### Summary of lattice parameter a and elastic constant C11 in crystals of space group P3m1 that contain sulfur

The table lists lattice parameter a and elastic constant C11 for 8 crystals of space group P3m1 that contain sulfur, calculated with LDA in VASP 6.6.1.

| crystal | a (Å) | C11 (GPa) |
|---|---|---|
| ZrSeS | 3.65 | 128.0 |
| SnSeS | 3.72 | 121.2 |
| BeCdSeS | 3.81 | 100.2 |
| Zn2CdS3 | 3.84 | 118.5 |
| Zn3TeS2 | 3.92 | 120.2 |
| MgCdS2 | 4.04 | 90.2 |
| Cd6TeSe3S2 | 4.24 | 78.9 |
| Pb3TeSeS | 4.31 | 96.6 |

The elastic constant C11 spans from 78.9 GPa for Cd6TeSe3S2 to 128.0 GPa for ZrSeS. Where the lattice parameter a is larger, the elastic constant C11 is usually lower.

Compared with BeCdSeS, Zn3TeS2 has a larger lattice parameter a (3.92 Å, 3.81 Å) and still a higher elastic constant C11 (120.2 GPa, 100.2 GPa). Crystals that contain cadmium (4 in all) average 97.0 GPa in elastic constant C11, against 116.5 GPa for the remaining ones.